# Band gaps for a set of crystals that contain hafnium

Below are 8 crystals that contain hafnium with their band gaps. The values come from calculations with HSE06, run in VASP 6.6.1. The structures come from an earlier relaxation with PBE+D3(BJ). Mean atomic mass is fixed by the formula. It is not an output of the calculations.

| crystal | structure | band gap (eV) | mean atomic mass (u) |
|---|---|---|---|
| HfTeSe | P3m1 | 0.00 | 128.35 |
| HfW3Te3Se5 | Pm | 0.00 | 125.64 |
| HfSnSe4 | P-3m1 | 0.94 | 102.18 |
| HfPtSe2S2 | P2/m | 1.07 | 99.27 |
| HfSeS | P2_1/m | 1.24 | 96.51 |
| HfBrN | R-3m | 2.80 | 90.80 |
| HfS2 | I-42d | 2.80 | 80.87 |
| ZrHfCl8 | P-1 | 4.90 | 55.33 |

The mean atomic mass and the band gap tend to move in opposite directions. A higher mean atomic mass mostly goes with a smaller band gap.